Results for crystals of three elements (density and mean nearest-neighbour distance)

What follows are calculated density and mean nearest-neighbour distance for 12 crystals of three elements. I did the calculations in LAMMPS 22 Jul 2025 at the rigid-ion Morse level. I added the mean atomic mass for comparison, but it comes straight from the formula rather than from the calculations.

| crystal | mean atomic mass (u) | density (g/cm³) | mean nearest-neighbour distance (Å) |
|---|---|---|---|
| Mg2SiO4 (Pnma) | 20.1 | 3.153 | 1.7360 |
| TiSiO4 (Cmcm) | 23.3 | 3.522 | 1.6444 |
| Si3SnO8 (P2/m) | 27.6 | 4.989 | 1.7941 |
| MgZnO2 (I4_1/amd) | 30.4 | 5.439 | 2.0817 |
| Ca2GeO4 (P2_1/c) | 31.0 | 3.557 | 1.8832 |
| CaMnO2 (C2/m) | 31.8 | 4.284 | 2.2871 |
| MgZn3O4 (Pc) | 35.6 | 5.018 | 1.9639 |
| MgZn4O5 (Imm2) | 36.6 | 5.172 | 1.9646 |
| Ge3SnO8 (R-3) | 38.7 | 6.776 | 1.9041 |
| Sr2Zr7O16 (R-3) | 42.8 | 5.437 | 2.1355 |
| Sr4CaO5 (I4/m) | 47.1 | 4.789 | 2.4765 |
| Nd2NiO4 (I4/mmm) | 58.7 | 7.216 | 2.1309 |

Where the mean nearest-neighbour distance is larger, the mean atomic mass is mostly higher as well. An exception I noticed is MgZnO2: its mean nearest-neighbour distance of 2.0817 Å is above the 1.9041 Å of Ge3SnO8, but its mean atomic mass, 30.4 u, is lower than the 38.7 u I get for Ge3SnO8. CaMnO2 is another exception: its mean nearest-neighbour distance is larger than that of MgZn4O5 (2.2871 Å against 1.9646 Å), yet its mean atomic mass is lower (31.8 u against 36.6 u). The mean atomic mass of Sr2Zr7O16 is 42.8 u and that of Nd2NiO4 is 58.7 u, even though their mean nearest-neighbour distances are nearly equal (2.1355 Å and 2.1309 Å). Of all the crystals here, Sr4CaO5 has the largest mean nearest-neighbour distance, 2.4765 Å, and TiSiO4 the smallest mean nearest-neighbour distance, 1.6444 Å.